Below are the maximum atomic spin moment and maximum gap near the Fermi level of 16 point defects in crystals that contain aluminium. We calculated them with PBEsol, using Quantum ESPRESSO 7.5.

```
crystal,crystal structure,defect,max. spin moment of an atom (μB),max. gap near the Fermi level (eV)
GaAl3N4,P-42m,"N interstitial, −3% biaxial strain in the (001) plane, cell of 33 atoms",0.3,1.12
LaYAl2O6,Imm2,"Al vacancy, cell of 39 atoms",0.3,4.04
AlGa2In3N6,Cm,5.56% C,0.3,0.25
Al2GaB3N6,P31m,"B vacancy, cell of 35 atoms",0.3,3.55
Al5GaN6,P31m,5.56% C,0.3,3.22
Al3InO6,Cm,8.33% N,0.4,2.54
Al3GaB2N6,Cm,"B vacancy (site 2 of 2), cell of 35 atoms",0.2,3.45
Al2O3,R3m,"P-doped, cell of 35 atoms",0.3,1.44
MgZnAl2Ga2O8,Imm2,"Mg-on-Ga antisite, cell of 28 atoms",0.1,3.66
Al3GaO6,R3,"N-doped, cell of 40 atoms",0.5,3.32
AlN,wurtzite,"C-doped, +0.75% biaxial strain in the (0001) plane, cell of 36 atoms",0.3,3.28
Al3As2P,I-4m2,"Al vacancy (next to 4 As), cell of 29 atoms",0.1,1.01
ScAl2GaN4,P3m1,"Zn-doped, cell of 32 atoms",0.3,2.67
KAlGeO4,P31c,"V-doped, cell of 42 atoms",0.7,3.48
AlF3,R-3c,"F vacancy, cell of 31 atoms",0.0,4.96
Mg3Al2O6,R3m,5.56% N,0.5,2.17
```

The maximum gap near the Fermi level ranges from 0.25 eV for AlGa2In3N6 with 5.56% C to 4.96 eV for the F vacancy in AlF3. The maximum gap near the Fermi level says little about the maximum atomic spin moment here. The two do not follow each other in any clear way. A near match in maximum gap near the Fermi level (3.45 eV for the B vacancy in Al3GaB2N6, 3.48 eV for V-doped KAlGeO4) does not mean a near match in maximum atomic spin moment. Here it is 0.2 μB against 0.7 μB.